This table gathers calculated values of the maximum atomic spin moment and gap between filled and empty levels for 10 point defects in crystals that contain oxygen. All of them come from RPBE calculations run in VASP 6.6.1. Before these calculations, the crystal structures had been relaxed with a different method, PBE.

```
crystal    crystal structure                               defect  max. spin moment of an atom (μB)  gap between filled and empty levels (eV)
Al2P3H3O9             P6_3/m           Cl-doped, cell of 34 atoms                              0.28                                     1.234
WO3                ReO3 type            N-doped, cell of 32 atoms                              0.46                                     0.000
Na2TaNbO6                 R3         Nb vacancy, cell of 39 atoms                              0.67                                     0.085
HfO2                  P2_1/c         Hf vacancy, cell of 23 atoms                              0.69                                     0.000
KNbO3                   P4mm         Nb vacancy, cell of 29 atoms                              0.78                                     0.050
Si2GeO6                   C2           Ga-doped, cell of 36 atoms                              0.15                                     0.035
Al3InO6                   R3                              8.33% N                              0.51                                     0.479
SiGe2PbO8                 C2                              12.5% N                              0.63                                     1.265
Ba2ScTaO6               Amm2                              8.33% P                              0.31                                     0.000
ZnRh2O4               spinel  Rh-on-Zn antisite, cell of 56 atoms                              1.77                                     0.528
```

Among all entries, the Rh-on-Zn antisite in ZnRh2O4 shows the largest maximum atomic spin moment and Ga-doped Si2GeO6 the smallest maximum atomic spin moment, with values of 1.77 μB and 0.15 μB respectively. In this table, gap between filled and empty levels and maximum atomic spin moment show no clear relation to each other.